For 7 crystals of space group P3m1 we now have elastic constant C44, elastic constant C13 and Debye temperature, calculated at the SevenNet-0 level in SevenNet. They are all in the table.

| crystal | C44 (GPa) | C13 (GPa) | elastic Debye temperature (K) |
|---|---|---|---|
| HfTa2CN2 | 111 | 258.25 | 360 |
| VW7N8 | 87 | 256.06 | 445 |
| CrMoN2 | 34 | 234.78 | 467 |
| AlCoCu | 57 | 92.05 | 410 |
| Ga3SbP2 | 19 | 39.47 | 255 |
| Al6Sb5As | 17 | 36.77 | 236 |
| Cd2TeSe | 9 | 28.71 | 137 |

HfTa2CN2 comes out with the highest elastic constant C44, 111 GPa. The lowest elastic constant C44 belongs to Cd2TeSe, at 9 GPa. Roughly speaking, elastic constant C13 follows elastic constant C44: a higher elastic constant C44 mostly goes with a higher elastic constant C13.

Compare AlCoCu with CrMoN2: elastic constant C44 is 57 GPa and 34 GPa, elastic constant C13 is 92.05 GPa and 234.78 GPa. So AlCoCu has the higher elastic constant C44 but the lower elastic constant C13. Splitting the table: the 3 crystals that contain nitrogen average 77 GPa in elastic constant C44, the rest 26 GPa.